Below you will find 14 crystals that contain zinc, together with their density, formation energy and volume per atom. These numbers were calculated using SevenNet and SevenNet-0+D3(BJ). The mean atomic mass is included for comparison. It follows from the formula rather than from the calculations.

```
crystal    structure  mean atomic mass (u)  density (g/cm³)  formation energy (eV/atom)  volume per atom (Å³)
ZnSnO2          Imma                  54.0            5.623                      -1.227                15.954
Zn4TeSeS2       P3m1                  66.5            4.934                      -0.654                22.391
MgZnO2          P3m1                  30.4            4.200                      -2.113                12.027
CaZn3O4           Cm                  37.5            4.670                      -1.804                13.343
TaZnSbO6       F-43m                  51.6            6.399                      -1.695                13.380
MgZn2S3         C222                  41.9            3.403                      -1.070                20.433
MgZn2O3       Cmc2_1                  33.8            4.652                      -1.902                12.079
Zn2PI            R3m                  72.2            4.655                      -0.365                25.740
Mg3Zn2O5        Immm                  28.4            4.919                      -2.285                 9.575
MgZnSn2O6         Pm                  42.3            5.870                      -1.784                11.969
ZnAlAsSe         R3m                  61.6            4.515                      -0.545                22.644
Zn2CdO3       Cmc2_1                  48.5            5.984                      -1.337                13.466
ZnSiN2           R3m                  30.4            4.774                      -0.640                10.563
MgZnTe2       Pmn2_1                  86.2            4.689                      -0.601                30.532
```

The mean atomic mass and the volume per atom tend to rise together in this table, although not without exception. Not every pair follows this. The volume per atom of TaZnSbO6 (13.380 Å³) is smaller than that of MgZn2S3 (20.433 Å³), even though TaZnSbO6 has a higher mean atomic mass, 51.6 u against 41.9 u. The largest volume per atom in this table is that of MgZnTe2, 30.532 Å³, while the smallest is that of Mg3Zn2O5, 9.575 Å³.